Band gap, mean nearest-neighbour distance and ionisation energy across films with (110) faces

For 8 films with (110) faces, the table gives the band gap, mean nearest-neighbour distance and ionisation energy as PBE calculations in VASP yield them.

| crystal | crystal structure | film | band gap (eV) | mean nearest-neighbour distance (Å) | ionisation energy (eV) |
|---|---|---|---|---|---|
| BN(110) | – | 9 Å, B at the surface | 2.3 | 1.526 | 6.649 |
| ZrTiO4(110) | Pmc2_1 | 10.8 Å | 3.1 | 1.892 | 7.278 |
| LiZnN(110) | – | 10 Å, Li at the surface | 0.5 | 2.069 | 3.741 |
| NaCl(110) | rock salt | 8.0 Å | 4.3 | 2.733 | 6.351 |
| CePdBi(110) | half-Heusler | 4.9 Å | 0.2 | 2.747 | 3.189 |
| InSb(110) | – | 9 Å, Sb at the surface | 0.7 | 2.857 | 4.561 |
| CsTl2I3(110) | – | 10 Å, Tl at the surface | 1.8 | 3.762 | 5.581 |
| CsI(110) | rock salt | 13.9 Å | 3.4 | 3.843 | 5.092 |

The ionisation energy and the band gap mostly rise together in this table. Compare BN(110) with CsI(110): the ionisation energy of BN(110), 6.649 eV, exceeds that of CsI(110), 5.092 eV, yet the band gap of BN(110), 2.3 eV, is smaller than the 3.4 eV of CsI(110). The comparison of ZrTiO4(110) with NaCl(110) gives a further counterexample. Here ZrTiO4(110) has the higher ionisation energy (7.278 eV against 6.351 eV), and its band gap nonetheless is smaller (3.1 eV against 4.3 eV).